Each of the 14 titanium vacancies in the table has its density of states near the Fermi level and maximum shift of a host atom listed, as calculated with PBEsol in VASP.

| crystal | crystal structure | defect | DOS within 0.4 eV of the Fermi level (states/eV per atom) | max. shift of a host atom (Å) |
|---|---|---|---|---|
| HfTiBN | R3m | Ti vacancy, cell of 27 atoms | 0.302 | 0.90 |
| Ti3NbCo8 | P-4m2 | Ti vacancy (next to 12 Co and 4 Ti), cell of 23 atoms | 1.413 | 0.30 |
| TiNbSi4 | Amm2 | Ti vacancy, cell of 29 atoms | 0.319 | 0.18 |
| HfTi3CN | Amm2 | Ti vacancy (next to 1 C and 2 N), cell of 23 atoms | 0.673 | 0.15 |
| TiTaSi4 | F222 | Ti vacancy, cell of 35 atoms | 0.303 | 0.14 |
| HfTi3Be4Si4 | P2/m | Ti vacancy (site 3 of 3), cell of 23 atoms | 0.361 | 0.13 |
| Ti5Re24 | I-43m | Ti vacancy (next to 15 Re and 1 Ti), cell of 28 atoms | 0.751 | 0.13 |
| ZrTi3Si8 | C222 | Ti vacancy (14-fold site), cell of 35 atoms | 0.410 | 0.12 |
| TiTaAl6 | P4/mmm | Ti vacancy, cell of 31 atoms | 0.312 | 0.12 |
| Hf2TiCN2 | P3m1 | Ti vacancy, cell of 23 atoms | 0.166 | 0.11 |
| TiNiSi4 | R-3m | Ti vacancy, cell of 23 atoms | 0.327 | 0.09 |
| TiH | rock salt | Ti vacancy, cell of 53 atoms | 0.849 | 0.09 |
| TiNbC2 | P4/mmm | Ti vacancy, cell of 31 atoms | 0.284 | 0.08 |
| Ti4BS2N | P-3m1 | Ti vacancy (6-fold site), cell of 31 atoms | 0.421 | 0.06 |

The maximum shifts of a host atom do not follow the densities of states near the Fermi level in any recognisable pattern.